**Density of states near the Fermi level and distance to the site's neighbours of point defects in crystals that contain vanadium**

The table holds the density of states near the Fermi level and distance to the site's neighbours of 16 point defects in crystals that contain vanadium. All values are my own calculations with PBEsol, run in the unnamed code.

| crystal | crystal structure | defect | DOS within 0.4 eV of the Fermi level (states/eV per atom) | mean distance to neighbours (Å) |
|---|---|---|---|---|
| Ta2V3Mn | R-3m | 25% Ti | 0.6 | 2.91 |
| V3Pt | Pm-3n | Hf-doped, cell of 32 atoms | 1.2 | 2.83 |
| V3Pd | Pm-3n | 4.17% Mo | 1.3 | 2.78 |
| V3Ge | Pm-3n | 8.33% Mo | 1.2 | 2.75 |
| VIr | P4/mmm | Ta-doped, cell of 32 atoms | 1.0 | 2.74 |
| Ti2VPt | Heusler | Ag-doped, cell of 32 atoms | 1.0 | 2.72 |
| V3Ni | Pm-3n | Ti-doped, cell of 32 atoms | 1.3 | 2.71 |
| V3Cu2 | I4/mmm | Ni-doped, cell of 25 atoms | 0.8 | 2.67 |
| VW3Si6Ge2 | C2/m | Ga-doped, cell of 36 atoms | 0.3 | 2.65 |
| Hf2TiVSi4 | Pm | Mo-doped, cell of 32 atoms | 0.5 | 2.65 |
| VBrO | – | 12.5% Cl, sheet | 0.7 | 2.38 |
| TaVO4 | Cmmm | 6.25% Cl | 0.4 | 2.36 |
| Mg2VO4 | spinel | Ag-doped, cell of 28 atoms | 0.3 | 2.29 |
| VWN2 | Imm2 | Nb-doped, cell of 32 atoms | 0.5 | 2.17 |
| VC | rock salt | 12.5% Ti | 0.5 | 2.09 |
| V2AlC | P6_3/mmc | B-doped, cell of 32 atoms | 0.5 | 2.04 |

I see the distance to the site's neighbours and the density of states near the Fermi level rising together in most cases: a crystal with a larger distance to the site's neighbours usually has a higher density of states near the Fermi level. Ta2V3Mn with 25% Ti does not fit this: its distance to the site's neighbours is larger than that of Ti-doped V3Ni (2.91 Å against 2.71 Å), yet its density of states near the Fermi level is lower (0.6 states/eV per atom against 1.3 states/eV per atom). Ni-doped V3Cu2 and Ga-doped VW3Si6Ge2 have nearly the same distance to the site's neighbours (2.67 Å and 2.65 Å), but clearly different values of density of states near the Fermi level: 0.8 states/eV per atom and 0.3 states/eV per atom.